**Computed maximum atomic spin moment and density of states near the Fermi level of crystals of two elements**

In the following table you will find 10 crystals of two elements together with their maximum atomic spin moment and density of states near the Fermi level. All of these numbers were calculated with PW91 in SIESTA 5.4.2. The geometries were fixed in advance by a relaxation with PBE, and these calculations used them as they were.

```
crystal,structure,max. spin moment of an atom (μB),DOS within 0.2 eV of the Fermi level (states/eV per atom)
Co4Pd,Immm,1.796,1.09
FePt,WC type,2.917,0.90
Co5Ru3,P-6m2,1.713,1.06
Ni3Pt,Cu3Au type,0.702,1.56
FePd,WC type,2.958,1.01
HfCo,CsCl type,0.870,0.89
Co5Cu3,P-6m2,1.653,0.80
CoAs,Pnma,0.257,0.60
CoPd,Fd-3m,1.892,1.13
FeNi,WC type,2.590,0.84
```

The largest maximum atomic spin moment in the table belongs to FePd, at 2.958 μB, and the smallest to CoAs, at 0.257 μB. There is no clear tendency linking the densities of states near the Fermi level and the maximum atomic spin moments of these crystals. If I take the 3 crystals that contain iron, their maximum atomic spin moments average 2.822 μB. For the rest of the table the average is 1.269 μB. Going down a group does not change the maximum atomic spin moment in one direction here: FeNi 2.590 μB, FePd 2.958 μB, FePt 2.917 μB. FePt and HfCo have nearly the same density of states near the Fermi level, 0.90 states/eV per atom and 0.89 states/eV per atom, but clearly different maximum atomic spin moments: 2.917 μB and 0.870 μB.